Computed formation energy, volume per atom and density of crystals that contain platinum

Using VASP 6.6.1 with PBEsol, we calculated the formation energy, volume per atom and density of 10 crystals that contain platinum. Here are the numbers. The mean atomic mass needs no calculation of this kind, since the formula fixes it.

| crystal | structure | mean atomic mass (u) | formation energy (eV/atom) | volume per atom (Å³) | density (g/cm³) |
|---|---|---|---|---|---|
| ZnAu5Pt6 | P-6m2 | 185.1 | -0.045 | 15.685 | 19.59 |
| Pt2BiN3 | P2_1 | 106.9 | 0.554 | 15.104 | 11.75 |
| PdPt5Sn8 | P2/m | 145.1 | -0.537 | 20.968 | 11.49 |
| Al2CuPt | P4/mmm | 78.1 | -0.617 | 13.669 | 9.49 |
| NiPtIr2Si4 | Pm | 93.8 | -0.738 | 13.807 | 11.28 |
| Sr2TiPtO6 | I4/m | 51.4 | -2.465 | 11.974 | 7.13 |
| PtIr3 | Imm2 | 192.9 | 0.148 | 14.383 | 22.27 |
| FeCoPt2 | Pmm2 | 126.2 | -0.144 | 13.161 | 15.93 |
| Ni3PdPt4Si8 | Pm | 80.5 | -0.672 | 13.737 | 9.73 |
| NiAgPt2 | R-3m | 139.2 | -0.030 | 14.321 | 16.14 |

There is a tendency for a higher density to come with a higher formation energy, with some exceptions. One exception is ZnAu5Pt6 compared with Pt2BiN3: ZnAu5Pt6 has the higher density of the two (19.59 g/cm³ against 11.75 g/cm³), yet its formation energy is lower (-0.045 eV/atom against 0.554 eV/atom). Likewise, NiPtIr2Si4 has a higher density than Al2CuPt (11.28 g/cm³ vs. 9.49 g/cm³) but a formation energy that is lower (-0.738 eV/atom vs. -0.617 eV/atom). Looking at the formation energy, Pt2BiN3 comes out on top with 0.554 eV/atom, and Sr2TiPtO6 comes last with -2.465 eV/atom.